Below are 8 films with (100) faces with their work function and surface energy, each calculated in VASP 6.6.1 using PBE.

```
crystal,crystal structure,film,work function (eV),surface energy (J/m²)
K5Ca2Bi3(100),I4/mmm,8.5 Å,2.5,0.32
Li3In(100),I4/mmm,6.3 Å,3.3,0.59
Li2Mg(100),Cmcm,7.3 Å,3.3,0.60
TiCu(100),Pnma,10.4 Å,3.5,1.68
MgHg2(100),I4/mmm,7.8 Å,4.0,0.43
HfPtGe2(100),Pmn2_1,7.7 Å,4.4,1.32
CoMoSi(100),Pnma,9.1 Å,4.8,3.08
TaVSe4(100),Cmmm,8.7 Å,5.2,0.20
```

Sorted by work function, the crystals show no clear pattern in surface energy. The work function is largest for TaVSe4(100), at 5.2 eV, and smallest for K5Ca2Bi3(100), at 2.5 eV.